**Distance to the site's neighbours and change in volume per atom of point defects in crystals that contain strontium**

Listed here are 9 point defects in crystals that contain strontium together with their distance to the site's neighbours and change in volume per atom. The values come from PBE calculations run in SIESTA.

```
crystal	crystal structure	defect	mean distance to neighbours (Å)	change in volume (%)
SrZrO3	cubic perovskite	V-doped, cell of 40 atoms	1.980	-2.46
SrTiO3	P4/mmm	Y-doped, +1% biaxial strain in the (001) plane, cell of 30 atoms	2.733	-1.08
SrMg2Bi2	P-3m1	8.33% Sn	2.909	-0.41
SrIr2	I4_1/amd	25% La, −1% biaxial strain in the (001) plane	3.220	-0.35
BaSrLi2H6	P4/mmm	8.33% O	1.859	0.29
SrAg5	P6/mmm	25% K	3.608	0.41
SrS	rock salt	I-doped, cell of 32 atoms	3.241	1.38
SrCl2	fluorite	12.5% Se	3.116	2.27
Sr	bcc	6.25% Cs	4.159	2.63
```

Among these crystals, Sr with 6.25% Cs has the largest distance to the site's neighbours (4.159 Å) and BaSrLi2H6 with 8.33% O the smallest (1.859 Å). As a rule, the distance to the site's neighbours is larger where the change in volume per atom is larger, though the trend is not strict. For BaSrLi2H6 with 8.33% O and Y-doped SrTiO3, the relation is reversed. The change in volume per atom of BaSrLi2H6 with 8.33% O is larger (0.29 % against −1.08 %), but its distance to the site's neighbours is smaller (1.859 Å against 2.733 Å).